## Films with (101) faces: work function, mean nearest-neighbour distance and surface energy

For 9 films with (101) faces, we calculated the work function, mean nearest-neighbour distance and surface energy with PBE as implemented in the unnamed plane-wave code.

```
crystal         crystal structure    film  work function (eV)  mean nearest-neighbour distance (Å)  surface energy (J/m²)
TiV4Si3(101)               I4/mcm   4.2 Å                4.19                               2.4278                    2.1
Zr2Al(101)                 I4/mcm  12.7 Å                3.64                               2.8241                    1.6
CoIrSi4(101)               P4/mmm   6.4 Å                5.01                               2.3100                    1.1
Sr2Cu6P5(101)              I4/mmm   8.1 Å                4.16                               2.4381                    0.8
Ba2YCu3O6(101)             P4/mmm   3.7 Å                4.00                               2.0186                    0.7
CrSb2(101)                 I4/mcm   6.5 Å                4.47                               2.7499                    0.6
In2Ag(101)                 I4/mcm  13.4 Å                3.99                               2.9230                    0.5
Na2Zn(101)                 I4/mcm   9.0 Å                2.74                               2.9108                    0.3
NaBi(101)                  P4/mmm  16.9 Å                3.51                               3.3288                    0.3
```

In most cases, the crystals with the larger mean nearest-neighbour distance have the smaller work function. The tendency does not hold for CrSb2(101) and Ba2YCu3O6(101). Although CrSb2(101) has a larger mean nearest-neighbour distance, 2.7499 Å compared with 2.0186 Å, its work function of 4.47 eV is larger than the 4.00 eV of Ba2YCu3O6(101). Across the table, the mean nearest-neighbour distance spans from 2.0186 Å for Ba2YCu3O6(101) up to 3.3288 Å for NaBi(101). In2Ag(101) and Na2Zn(101) match closely in mean nearest-neighbour distance (2.9230 Å, 2.9108 Å) but not in work function (3.99 eV, 2.74 eV).